Calculated values of the mean nearest-neighbour distance, minimum direct gap, surface energy and ionisation energy are reported here for 8 films with (11-20) faces. All calculations used r2SCAN+rVV10 as implemented in the unnamed code.

| crystal | crystal structure | film | mean nearest-neighbour distance (Å) | minimum direct gap (eV) | surface energy (J/m²) | ionisation energy (eV) |
|---|---|---|---|---|---|---|
| K2PtC2(11-20) | P-3m1 | 10.4 Å | 2.0234 | 0.74 | 0.481 | 2.3 |
| SrCaCu2P2(11-20) | P-3m1 | 4.0 Å | 2.4204 | 1.16 | 1.202 | 3.5 |
| NaCoO2(11-20) | R-3m | 5.8 Å | 1.9545 | 0.63 | 2.209 | 3.7 |
| SnPb2Se3(11-20) | P-3m1 | 4.3 Å | 2.7802 | 1.66 | 0.314 | 4.8 |
| HgZnTe2(11-20) | R3m | 4.5 Å | 2.6197 | 2.02 | 0.266 | 5.4 |
| BeCdTeSe(11-20) | P3m1 | 12.5 Å | 2.3555 | 2.05 | 0.404 | 5.7 |
| CaSnO3(11-20) | R-3 | 11.0 Å | 2.0761 | 2.90 | 1.475 | 6.6 |
| Cs2TiBr3Cl3(11-20) | R3m | 14.8 Å | 2.6751 | 1.95 | 0.199 | 6.8 |

Of all entries, the surface energy is highest for NaCoO2(11-20), at 2.209 J/m², and lowest for Cs2TiBr3Cl3(11-20), at 0.199 J/m². A larger mean nearest-neighbour distance is, for the most part, accompanied by a lower surface energy. The tendency does not hold for SrCaCu2P2(11-20) and K2PtC2(11-20). Although SrCaCu2P2(11-20) has a larger mean nearest-neighbour distance (2.4204 Å, against 2.0234 Å for K2PtC2(11-20)), its surface energy of 1.202 J/m² is higher than the 0.481 J/m² of K2PtC2(11-20).